For 6 crystals that contain aluminium, the isotopically pure lattice thermal conductivity at 300 K, mean nearest-neighbour distance and band gap were computed at the r2SCAN level with the unnamed plane-wave code. The table gives the results.

| crystal | structure | lattice thermal conductivity at 300 K, single isotopes (W/(m K)) | mean nearest-neighbour distance (Å) | band gap (eV) |
|---|---|---|---|---|
| AlGa2InSb4 | Amm2 | 17 | 2.6825 | 0.411 |
| Al3Ga2InSb6 | P3m1 | 19 | 2.6826 | 0.296 |
| AlGaIn2P4 | P-4m2 | 39 | 2.4260 | 1.744 |
| Al3GaSb4 | R3m | 41 | 2.6675 | 0.950 |
| Al4SbAs3 | Amm2 | 50 | 2.4864 | 1.179 |
| AlN | rock salt | 76 | 2.0197 | 5.521 |

No crystal in the table exceeds the band gap of AlN, and none falls below that of Al3Ga2InSb6. The ranking by mean nearest-neighbour distance is the exact reverse of the ranking by band gap.